Computed values of elastic constant C13, elastic constant C33 and elastic constant C44 across crystals of space group R-3m that contain oxygen

The table below lists the elastic constant C13, elastic constant C33 and elastic constant C44 of 9 crystals of space group R-3m that contain oxygen, calculated with LDA in GPAW.

| crystal | C13 (GPa) | C33 (GPa) | C44 (GPa) |
|---|---|---|---|
| SrCdO2 | 84.6 | 178 | 43.30 |
| SrMgO2 | 72.8 | 259 | 79.07 |
| KLaO2 | 40.0 | 100 | 28.83 |
| AlCuO2 | 108.2 | 637 | 39.90 |
| CuScO2 | 121.4 | 432 | 18.28 |
| InCuO2 | 123.0 | 376 | 17.88 |
| GaCuO2 | 136.0 | 559 | 29.85 |
| AlAuO2 | 116.9 | 548 | 35.01 |
| SrCaO2 | 70.2 | 205 | 78.87 |

In general, the elastic constant C33 is higher where the elastic constant C13 is higher, with some exceptions. One departure from the trend concerns InCuO2 and AlCuO2. With an elastic constant C13 of 123.0 GPa, InCuO2 lies above AlCuO2 at 108.2 GPa, but its elastic constant C33, 376 GPa, is lower than that of AlCuO2, 637 GPa. Along the series AlCuO2 108.2 GPa, GaCuO2 136.0 GPa, InCuO2 123.0 GPa, in which a single element is exchanged for the one below it in its group, the elastic constant C13 shows no steady trend. Among the crystals in the table, 4 contain copper. Their mean elastic constant C13 is 122.2 GPa, while that of the rest is 76.9 GPa.